The table below holds the shear modulus, Debye temperature and volume per atom for 19 crystals that contain barium. All values are computed with MACE-MPA-0 in MACE.

```
crystal	structure	shear modulus (GPa)	elastic Debye temperature (K)	volume per atom (Å³)
Ba2Sn3	Immm	13.10	151.3	36.123
BaAgBi	P6_3/mmc	19.58	165.3	33.645
Ba2Si3	Imm2	16.43	218.2	30.284
BaZn3Pb2O6	C2	22.74	236.8	16.729
Ba3Al3Si2Ge	R32	31.17	298.2	27.715
Ba4TaGaO8	C2/m	48.87	352.3	16.350
Ba2BiPO6	Fm-3m	57.22	388.5	14.066
BaCaTa2O6	P4/mmm	59.97	389.4	13.540
Ba2CaWO6	Fm-3m	60.40	408.8	15.474
BaZr2PbO6	Cmcm	70.56	428.2	15.107
BaSrZrRuO6	Pmmm	67.54	460.9	14.095
BaSrHf2O6	Cmmm	94.03	471.4	14.492
Ba2Sc4ZrNbO12	Pm	59.03	472.9	12.978
Ba2TiTaO6	Fm-3m	86.86	478.6	13.755
Ba2SrZr3O9	P4/mmm	85.52	518.5	15.205
BaSrGe2O6	P4/mmm	108.69	590.6	12.006
BaTiAl2O6	P4/mmm	81.09	595.1	10.653
BaSr2Ge3O9	P4/mmm	112.38	609.7	11.823
Ba2SrCaTi4O12	I4/mmm	98.43	619.8	12.552
```

I find the largest volume per atom for Ba2Sn3 (36.123 Å³) and the smallest volume per atom for BaTiAl2O6 (10.653 Å³). Crystals with a larger volume per atom mostly have a lower Debye temperature. Against this tendency, the Debye temperature of Ba2SrZr3O9 (518.5 K) is higher than that of BaCaTa2O6 (389.4 K), although Ba2SrZr3O9 has a larger volume per atom (15.205 Å³ against 13.540 Å³). I see the same kind of exception for BaZr2PbO6 and Ba2BiPO6. With 15.107 Å³, BaZr2PbO6 has a larger volume per atom than Ba2BiPO6 with 14.066 Å³, but its Debye temperature of 428.2 K is higher than the 388.5 K of Ba2BiPO6. The mean volume per atom comes to 13.922 Å³ over the 15 crystals that contain oxygen, and to 31.942 Å³ over all others.